## Crystals of space group C2: density and volume per atom

We list below the density and volume per atom of 13 crystals of space group C2. None of these numbers is measured: all come from LDA calculations run in SIESTA.

```json
[
  {"crystal": "Al2B3N5", "density (g/cm³)": 3.511, "volume per atom (Å³)": 7.40},
  {"crystal": "WC3O8", "density (g/cm³)": 5.418, "volume per atom (Å³)": 8.89},
  {"crystal": "TaNbCN", "density (g/cm³)": 11.544, "volume per atom (Å³)": 10.78},
  {"crystal": "Ta3Nb3PN5", "density (g/cm³)": 11.271, "volume per atom (Å³)": 11.33},
  {"crystal": "YScN2", "density (g/cm³)": 5.372, "volume per atom (Å³)": 12.51},
  {"crystal": "TiTaSi3Ge", "density (g/cm³)": 7.526, "volume per atom (Å³)": 14.18},
  {"crystal": "Ta3NbP4", "density (g/cm³)": 10.371, "volume per atom (Å³)": 15.20},
  {"crystal": "SiO2", "density (g/cm³)": 2.012, "volume per atom (Å³)": 16.53},
  {"crystal": "Si8Ge2SnC", "density (g/cm³)": 3.600, "volume per atom (Å³)": 19.24},
  {"crystal": "AgMoP2Se6", "density (g/cm³)": 5.448, "volume per atom (Å³)": 22.54},
  {"crystal": "Ga3In2As5", "density (g/cm³)": 5.518, "volume per atom (Å³)": 24.48},
  {"crystal": "AlIn3Sb2As2", "density (g/cm³)": 5.426, "volume per atom (Å³)": 29.26},
  {"crystal": "Te8Se", "density (g/cm³)": 6.526, "volume per atom (Å³)": 31.09}
]
```

The density and the volume per atom do not appear to be related in any clear way here. To obtain the density, divide the mean atomic mass by the volume per atom. If the mass is in u and the volume in Å³, the factor 1.6605 converts the result to g/cm³. The mean density is 11.062 g/cm³ for the 3 crystals that contain niobium and 5.036 g/cm³ for all the others. The density hardly differs between WC3O8 (5.418 g/cm³) and AgMoP2Se6 (5.448 g/cm³). Their volumes per atom, however, are quite different, 8.89 Å³ against 22.54 Å³. Keep in mind that LDA usually underestimates volumes slightly. The densities are therefore slightly too high. Whether all of these crystals can be made is not something these calculations reveal. Some exist only on paper.